**Calculated change in volume per atom, density of states near the Fermi level, distance to the site's neighbours and substitution energy for copper-doped crystals**

The table below lists the change in volume per atom, density of states near the Fermi level, distance to the site's neighbours and substitution energy of 13 copper-doped crystals, all calculated with HSE06 in the unnamed plane-wave code.

```
crystal    crystal structure                      defect  change in volume (%)  DOS within 0.4 eV of the Fermi level (states/eV per atom)  mean distance to neighbours (Å)  substitution energy (eV)
TiCo2            cubic Laves  Cu-doped, cell of 24 atoms                 1.068                                                        0.9                           2.3390                      -0.1
SrNi2Ge             P6_3/mmc  Cu-doped, cell of 32 atoms                 0.677                                                        0.4                           2.4710                       0.3
ZrNi2Si2              I4/mmm  Cu-doped, cell of 25 atoms                 0.571                                                        0.4                           2.3097                       0.8
MoN                   P6_3mc  Cu-doped, cell of 32 atoms                 0.039                                                        0.3                           2.2090                       2.6
Ba3Al3Ga2           P6_3/mmc  Cu-doped, cell of 32 atoms                -0.274                                                        0.4                           2.5095                       1.0
AlRu               CsCl type  Cu-doped, cell of 32 atoms                -0.315                                                        0.6                           2.5445                       2.8
NbN                  WC type  Cu-doped, cell of 36 atoms                -0.491                                                        0.1                           2.3141                       4.5
AlPt3                 P4/mbm  Cu-doped, cell of 32 atoms                -0.562                                                        0.4                           2.7821                       0.2
Ta3Au                  Pm-3n  Cu-doped, cell of 32 atoms                -0.724                                                        0.8                           2.8226                       0.5
TiAg                  P4/nmm  Cu-doped, cell of 32 atoms                -0.899                                                        0.3                           2.8887                       0.1
MnPd               CsCl type  Cu-doped, cell of 32 atoms                -0.912                                                        0.4                           2.6901                       0.7
Ti                       hcp  Cu-doped, cell of 36 atoms                -0.929                                                        0.7                           2.8586                       0.4
AuSn               NiAs type  Cu-doped, cell of 32 atoms                -1.017                                                        0.3                           2.7750                       0.2
```

On the whole, crystals with a larger distance to the site's neighbours have a smaller change in volume per atom, though there are exceptions. Cu-doped TiCo2 does not fit this tendency: its distance to the site's neighbours is larger than that of Cu-doped MoN (2.3390 Å against 2.2090 Å), yet its change in volume per atom is larger (1.068 % against 0.039 %).